Table of densities of states near the Fermi level for crystals that contain nickel

This table covers 12 crystals that contain nickel. Listed are densities of states near the Fermi level, calculated at the LDA level with VASP. Geometries come from an earlier relaxation with r2SCAN. Mean atomic mass is taken from the formula and is not an output of the calculations.

```
crystal      structure  DOS within 0.2 eV of the Fermi level (states/eV per atom)  mean atomic mass (u)
Ni2Ir7           P-31m                                                       1.28                 162.5
NiMo2           I4/mcm                                                       1.06                  83.5
Ni4Mo             I4/m                                                       1.03                  66.1
Ti2NiPd3Ge3       Amm2                                                       0.97                  76.8
TiAl2CoNi2        Amm2                                                       0.63                  46.4
AlNi2            P-3m1                                                       0.56                  48.1
Ni3Sn3Bi            Cm                                                       0.46                 105.9
In4NiPd         P4/mmm                                                       0.45                 104.1
NiRuSi4         P4/mmm                                                       0.35                  45.4
NiSi             P2_13                                                       0.33                  43.4
NiGe              Pnma                                                       0.33                  65.7
NiSi              Pnma                                                       0.28                  43.4
```

Of all entries, Ni2Ir7 shows the highest density of states near the Fermi level and NiSi (Pnma) the lowest: 1.28 states/eV per atom against 0.28 states/eV per atom. Crystals with a higher density of states near the Fermi level mostly have a higher mean atomic mass as well. Ni4Mo and Ni3Sn3Bi do not fit this pattern. Density of states near the Fermi level is higher for Ni4Mo (1.03 states/eV per atom against 0.46 states/eV per atom), while its mean atomic mass is lower (66.1 u against 105.9 u). TiAl2CoNi2 and In4NiPd also break the tendency. TiAl2CoNi2 has the higher density of states near the Fermi level of the two, 0.63 states/eV per atom against 0.45 states/eV per atom, but its mean atomic mass of 46.4 u is lower than the 104.1 u of In4NiPd. Averaged over the 3 crystals that contain silicon, density of states near the Fermi level is 0.32 states/eV per atom. Over the other crystals it is 0.75 states/eV per atom.